Data for crystals of three elements: minimum direct gap, effective electron mass and effective hole mass

In the table below, 11 crystals of three elements are listed together with their minimum direct gap, effective electron mass and effective hole mass, which were calculated with PBE+D3 using GPAW. The geometries were taken from an earlier relaxation with PBE. The mean atomic mass is included for reference. It is obtained from the formula, not from the calculations.

| crystal | minimum direct gap (eV) | electron mass (mₑ) | hole mass (mₑ) | mean atomic mass (u) |
|---|---|---|---|---|
| Au2PbS3 (Cc) | 0.38 | 0.36 | 0.4 | 116 |
| CsKTe3 (Cmc2_1) | 0.52 | 0.63 | 1.0 | 111 |
| ZnHg2S3 (C2) | 1.61 | 0.45 | 0.8 | 94 |
| Al5AgSe8 (F-43m) | 0.42 | 0.09 | 0.7 | 62 |
| Ga2InN3 (P6_3mc) | 0.48 | 0.08 | 0.2 | 49 |
| Ga3InN4 (Pm) | 0.87 | 0.11 | 0.3 | 48 |
| Al2AsP (Pm) | 1.41 | 0.32 | 0.3 | 40 |
| SiGeS4 (P2_1) | 1.90 | 1.26 | 1.6 | 38 |
| MgZn3O4 (Pm) | 1.27 | 0.21 | 0.6 | 36 |
| MgSiP2 (I-42d) | 1.41 | 0.35 | 0.3 | 29 |
| Na2LiS3 (Amm2) | 1.62 | 0.35 | 0.9 | 25 |

In this set, the minimum direct gap is largest for SiGeS4 and smallest for Au2PbS3, with values of 1.90 eV and 0.38 eV. Crystals with a higher mean atomic mass mostly have a smaller minimum direct gap. ZnHg2S3 and Ga3InN4 run against this tendency. Although ZnHg2S3 has the higher mean atomic mass (94 u, compared with 48 u for Ga3InN4), its minimum direct gap of 1.61 eV is larger than the 0.87 eV of Ga3InN4. Another deviation is observed for CsKTe3 relative to Al5AgSe8. The mean atomic mass of CsKTe3 is higher (111 u versus 62 u), whereas the minimum direct gap of CsKTe3, at 0.52 eV, is larger than that of Al5AgSe8, at 0.42 eV.